We use GPAW 26.7.0 to calculate, with r2SCAN, the mean nearest-neighbour distance and formation energy of 12 crystals that contain tungsten. The table collects the results. The formula gives the mean atomic mass directly, independent of the calculations.

| crystal | structure | mean nearest-neighbour distance (Å) | formation energy (eV/atom) | mean atomic mass (u) |
|---|---|---|---|---|
| PtW3 | Pm-3n | 2.58 | 0.047 | 186.65 |
| TaRh6W | P4/mmm | 2.71 | -0.432 | 122.78 |
| WS | WC type | 2.48 | 0.131 | 107.95 |
| HfWSiC | R3m | 2.29 | -0.318 | 100.61 |
| W3Si4Ge2 | C2/m | 2.60 | -0.146 | 89.90 |
| ZrW2N3 | P-3m1 | 2.17 | -0.520 | 83.49 |
| W3MoSi7Ge | Pmm2 | 2.59 | -0.283 | 76.39 |
| NbV3W2C3 | R3 | 2.06 | -0.439 | 72.16 |
| W3Mo5N8 | P-3m1 | 2.15 | -0.438 | 71.46 |
| VW3Si8 | P2/m | 2.57 | -0.328 | 68.93 |
| Ti3Al2W3C4 | P-3m1 | 2.23 | -0.563 | 66.43 |
| V2WN3 | P-62c | 2.10 | -1.028 | 54.62 |

Of all entries, TaRh6W shows the largest mean nearest-neighbour distance (2.71 Å), while NbV3W2C3 shows the smallest mean nearest-neighbour distance (2.06 Å). Where the mean nearest-neighbour distance is larger, the formation energy tends to be higher too. TaRh6W and WS break the tendency. The mean nearest-neighbour distance is larger for TaRh6W (2.71 Å, against 2.48 Å), while the formation energy is lower for TaRh6W (-0.432 eV/atom, against 0.131 eV/atom).